Minimum direct gaps across crystals that contain sulfur

Tabulated are calculated minimum direct gaps (revTPSS, VASP) for 11 crystals that contain sulfur. All crystal structures had been relaxed with r2SCAN prior to these calculations. Mean atomic masses are taken from the formulas rather than computed.

| crystal | mean atomic mass (u) | minimum direct gap (eV) |
|---|---|---|
| Pb2SeS (P4/mmm) | 131.36 | 0.29 |
| Cd4Hg2Se3S3 (P3m1) | 98.66 | 0.17 |
| ZnCd2Se2S (Cm) | 80.03 | 0.97 |
| CdS (P6_3mc) | 72.23 | 1.24 |
| ZnCdSeS (Pmm2) | 72.21 | 1.13 |
| InAgS2 (I-42d) | 71.70 | 0.51 |
| BaPdS3 (P6_3/mmc) | 67.99 | 0.51 |
| CoAsS (P2_13) | 55.30 | 1.22 |
| CoAsS (Pca2_1) | 55.30 | 1.18 |
| Mg4Se3S (P-6m2) | 45.77 | 2.53 |
| MgS (P6_3mc) | 28.18 | 3.69 |

Among these crystals, MgS shows the largest minimum direct gap and Cd4Hg2Se3S3 the smallest, with 3.69 eV and 0.17 eV. Minimum direct gap and mean atomic mass tend to move in opposite directions across the table. An exception is CdS: its minimum direct gap is larger than that of BaPdS3 (1.24 eV against 0.51 eV), yet its mean atomic mass is higher (72.23 u against 67.99 u).